Below, 17 crystals that contain sulfur are listed together with their band gaps, which were obtained from evGW0@r2SCAN calculations in VASP. The structures used here had been relaxed beforehand with PBEsol. It should be kept in mind that the mean atomic mass is given by the formula alone. These calculations do not establish that all of the crystals can be made. Some of them exist only on paper.

```
crystal            mean atomic mass (u)  band gap (eV)
KHS (Pmc2_1)                         24          6.144
NaHS (Pmc2_1)                        19          6.080
Ca2Zr2S3O3 (Fmm2)                    41          2.977
Ca2Hf2S3O3 (Fmm2)                    58          3.348
ZnHgSeS (P3m1)                       94          1.199
AgHS (Pmc2_1)                        47          2.232
SrMnSO6 (P312)                       30          3.962
Ca2Ti2S3O3 (Fmm2)                    32          2.170
HgPtS2 (P3m1)                       115          1.470
Zn3SeS2 (P6_3mc)                     57          3.227
K2S3 (Cmc2_1)                        35          3.419
LiHS (Pmc2_1)                        13          6.329
Zn4Te2SeS (Cm)                       78          2.199
KNa3H4S4 (P1)                        20          5.970
Ca2MgS3 (Immm)                       33          4.731
K3NaH4S4 (P1)                        23          6.050
LaSO (Cmce)                          62          3.278
```

A tendency is seen for the band gap to fall as the mean atomic mass rises: a higher mean atomic mass mostly goes with a smaller band gap. An exception is found in Ca2Hf2S3O3 and Ca2Ti2S3O3: the mean atomic mass of Ca2Hf2S3O3 is higher (58 u against 32 u), yet its band gap is larger (3.348 eV against 2.170 eV).

LaSO and AgHS also depart from the tendency. Although a higher mean atomic mass is obtained for LaSO (62 u, compared with 47 u for AgHS), its band gap of 3.278 eV is larger than the 2.232 eV found for AgHS. A steady rise of the band gap is found down the group in the series Ca2Ti2S3O3 2.170 eV, Ca2Zr2S3O3 2.977 eV, Ca2Hf2S3O3 3.348 eV. Of all entries, LiHS has the largest band gap, at 6.329 eV, while ZnHgSeS has the smallest, at 1.199 eV.